This table gives calculated values of the minimum direct gap and mean nearest-neighbour distance for 6 sheets that contain tellurium, with every calculation done in VASP at the TPSS level.

| crystal | minimum direct gap (eV) | mean nearest-neighbour distance (Å) |
|---|---|---|
| PbBi2Te4 | 1.3 | 3.149 |
| GaInTe2 | 1.4 | 2.708 |
| Sb2Te3 | 1.0 | 3.044 |
| MoTeSe | 1.4 | 2.609 |
| WTeSe | 1.4 | 2.607 |
| BiSbTe3 | 1.1 | 3.072 |

In most cases, the crystals with a larger mean nearest-neighbour distance are the ones whose minimum direct gap is smaller, so the two properties tend to change in opposite directions. One exception can be seen when comparing PbBi2Te4 with Sb2Te3. Although PbBi2Te4 has the larger mean nearest-neighbour distance (3.149 Å against 3.044 Å), its minimum direct gap of 1.3 eV is larger than that of Sb2Te3, which is 1.0 eV.